**Films that contain tellurium: work function, surface energy and density of states near the Fermi level**

Calculations with PBEsol in Quantum ESPRESSO gave the work function, surface energy and density of states near the Fermi level of the 12 films that contain tellurium in this table.

\begin{tabular}{lrrrrr}
\hline
crystal & crystal structure & film & work function (eV) & surface energy (J/m²) & DOS within 0.2 eV of the Fermi level (states/eV per atom) \\
\hline
Zr5Te4(110) & I4/m & 15.2 Å & 3.63 & 0.593 & 0.57 \\
NiTe(11-20) & NiAs type & 4.0 Å & 4.35 & 0.527 & 1.19 \\
Sb2Te3(100) & Immm & 8.6 Å & 4.41 & 0.306 & 0.49 \\
Pt2Te2SeS(11-20) & P3m1 & 3.9 Å & 4.41 & 0.680 & 0.47 \\
Cr2SbTe(11-20) & P-6m2 & 4.0 Å & 4.53 & 0.683 & 0.61 \\
IrTe2(001) & C2/m & 8.8 Å & 4.54 & 0.962 & 0.32 \\
CrFeTe2(10-10) & P-3m1 & 6.9 Å & 4.56 & 0.753 & 0.97 \\
Nb2Te3(010) & C2/m & 5.5 Å & 4.60 & 0.915 & 0.60 \\
PdTeSe(11-20) & P3m1 & 9.7 Å & 4.63 & 0.781 & 0.32 \\
NiTe2(11-20) & CdI2 type & 9.6 Å & 4.69 & 0.742 & 0.58 \\
MnNiTe2(10-10) & P-3m1 & 13.9 Å & 4.69 & 0.543 & 0.54 \\
TaReTe2S2(110) & Imm2 & 10.2 Å & 4.69 & 0.591 & 0.48 \\
\hline
\end{tabular}

In this table, work function and density of states near the Fermi level show no clear relation. The 3 crystals that contain nickel have a mean density of states near the Fermi level of 0.77 states/eV per atom, the others one of 0.54 states/eV per atom.